Elastic constant C33, Debye temperature and maximum zone-centre phonon frequency without LO shift computed for crystals that contain gallium

We calculated the elastic constant C33, Debye temperature and maximum zone-centre phonon frequency without LO shift of 8 crystals that contain gallium with SG4, using VASP, and the results are collected in the following table.

```
crystal,structure,C33 (GPa),elastic Debye temperature (K),"max. phonon at Γ, no LO shift (cm⁻¹)"
Ga2In5N7,R3m,282.0,399.3,658.3
Sc2ZnGa,P4/mmm,113.5,387.8,282.6
Sc2AlGa,P4/mmm,97.8,384.7,334.1
Sc2GaCu,P4/mmm,125.6,381.6,270.9
Sc2GaAg,P4/mmm,116.6,324.8,243.0
Zn2GaAgTe4,I-42m,65.4,200.4,207.1
GaHgSbTe,R3m,91.1,182.4,209.1
GaAgHg2Te4,I-42m,55.9,155.0,194.8
```

The maximum zone-centre phonon frequency without LO shift tends to be higher where the Debye temperature is higher, although the trend is not strict. An exception is Sc2ZnGa: its Debye temperature (387.8 K) is higher than that of Sc2AlGa (384.7 K), yet its maximum zone-centre phonon frequency without LO shift (282.6 cm⁻¹) is lower than that of Sc2AlGa (334.1 cm⁻¹). Of all entries, Ga2In5N7 shows the highest Debye temperature, 399.3 K, and GaAgHg2Te4 the lowest, 155.0 K. The 3 crystals that contain tellurium have a mean Debye temperature of 179.3 K, compared with 375.6 K for the remainder.